Results for crystals of three elements: volume per atom and density

For 13 crystals of three elements, the volume per atom and density were calculated with PBE using VASP and are given below. The column of mean atomic mass is derived from the formula alone.

```
crystal            volume per atom (Å³)  mean atomic mass (u)  density (g/cm³)
TiSi3O8 (C2)                     17.570                 21.68             2.05
Rb3BrO (Pm-3m)                   34.714                 70.46             3.37
MgZn2O3 (Cm)                     12.321                 33.84             4.56
FeMoB2 (I4_1md)                   9.373                 43.35             7.68
Zn5Cd2O7 (R3m)                   13.608                 47.41             5.79
Co3NiSi8 (I4/mmm)                12.887                 38.35             4.94
Ba2SO (P3m1)                     35.013                 80.68             3.83
LaIr2Si2 (P4/nmm)                17.809                115.90            10.81
Ni2BrN (P3m1)                    14.566                 52.82             6.02
Na3Li3Bi2 (P3m1)                 26.434                 63.47             3.99
GaCo4Ge3 (Pmc2_1)                13.297                 65.42             8.17
V3B3N8 (Pm)                       9.838                 21.24             3.58
YCo2Ge2 (I4/mmm)                 15.927                 70.41             7.34
```

At the extremes of volume per atom lie Ba2SO, with 35.013 Å³, and FeMoB2, with 9.373 Å³. Crystals with a higher mean atomic mass tend to have a larger volume per atom as well. Compared with TiSi3O8, GaCo4Ge3 has a higher mean atomic mass, 65.42 u against 21.68 u, and nevertheless a smaller volume per atom, 13.297 Å³ against 17.570 Å³. The mean atomic mass of Rb3BrO, 70.46 u, is close to that of YCo2Ge2, 70.41 u. Their volumes per atom, 34.714 Å³ and 15.927 Å³, are not. A mean volume per atom of 22.645 Å³ is found for the 5 crystals that contain oxygen, against 15.016 Å³ for all others.

Calculated densities are expected to be slightly low, since PBE typically overestimates volumes a little.